For 16 point defects in crystals that contain silicon, the table gives the substitution energy and density of states near the Fermi level as calculated in the unnamed code at the r2SCAN level.

| crystal | crystal structure | defect | substitution energy (eV) | DOS within 0.4 eV of the Fermi level (states/eV per atom) |
|---|---|---|---|---|
| NiSi2 | fluorite | Pb-doped, cell of 48 atoms | 6.74 | 0.331 |
| WSi2 | I4/mmm | Al-doped, cell of 27 atoms | 3.43 | 0.155 |
| CoSi2 | fluorite | Na-doped, cell of 24 atoms | 3.37 | 0.399 |
| Ni3Si | Cu3Au type | Bi-doped, cell of 32 atoms | 3.26 | 0.579 |
| Ta5Si3 | I4/mcm | In-doped, cell of 32 atoms | 1.92 | 0.318 |
| BaPtSi3 | I4mm | Au-doped, cell of 25 atoms | 1.22 | 0.307 |
| Si5Ge6Pb | P3m1 | Bi-doped, cell of 36 atoms | 1.21 | 0.243 |
| WMoSi2Ge2 | Amm2 | Mn-doped, cell of 36 atoms | 0.80 | 0.196 |
| Ti3PtSi4 | Pm | Ta-doped, cell of 32 atoms | 0.71 | 0.552 |
| VSiC2 | P3m1 | P-doped, cell of 48 atoms | 0.70 | 0.351 |
| UOs2Si2 | I4/mmm | As-doped, cell of 40 atoms | 0.64 | 0.571 |
| TiSi2 | Cmcm | Nb-doped, cell of 30 atoms | 0.39 | 0.285 |
| Sc5Si3 | P6_3/mcm | Ti-doped, cell of 48 atoms | 0.33 | 0.630 |
| ThLaPt4Si4 | Cmmm | Ga-doped, cell of 30 atoms | 0.11 | 0.468 |
| TaSi4C5 | P3m1 | Ga-doped, cell of 40 atoms | -0.31 | 0.075 |
| Si3Ge3SnC | Pmm2 | N-doped, cell of 32 atoms | -1.52 | 0.146 |

Of all entries, Ti-doped Sc5Si3 has the highest density of states near the Fermi level (0.630 states/eV per atom) and Ga-doped TaSi4C5 the lowest density of states near the Fermi level (0.075 states/eV per atom). The substitution energy does not follow the density of states near the Fermi level in any clear way here. The 3 crystals that contain carbon have a mean density of states near the Fermi level of 0.191 states/eV per atom, the others a mean of 0.387 states/eV per atom.

All defects here are neutral, and their energies are for atoms exchanged with the pure elements.